## Table of surface energy and density of states near the Fermi level for films with (101) faces that contain phosphorus

The table lists the surface energy and density of states near the Fermi level of 7 films with (101) faces that contain phosphorus, calculated with PBEsol in VASP 6.6.1.

```
crystal       crystal structure    film  surface energy (J/m²)  DOS within 0.2 eV of the Fermi level (states/eV per atom)
CsMn2P2(101)             I4/mmm   7.3 Å                  0.963                                                       0.44
LaRu2P2(101)             I4/mmm   7.5 Å                  1.758                                                       0.78
SrCo2P2(101)             I4/mmm  10.6 Å                  1.308                                                       0.63
BaMn2P2(101)             I4/mmm   3.6 Å                  1.371                                                       0.90
Zr4AuP(101)              P4/mcc   6.2 Å                  1.810                                                       1.16
LaCo2P2(101)             I4/mmm   7.1 Å                  1.492                                                       0.61
BaIr2P2(101)             I4/mmm  11.3 Å                  1.109                                                       0.39
```

In the table, Zr4AuP(101) has the highest surface energy, at 1.810 J/m², and CsMn2P2(101) has the lowest surface energy, at 0.963 J/m². In most cases, a crystal whose density of states near the Fermi level is higher also has a higher surface energy. Compare CsMn2P2(101) with BaIr2P2(101): the density of states near the Fermi level is 0.44 states/eV per atom and 0.39 states/eV per atom, so CsMn2P2(101) has the higher density of states near the Fermi level. The surface energy of CsMn2P2(101) (0.963 J/m²) is nevertheless lower than that of BaIr2P2(101) (1.109 J/m²).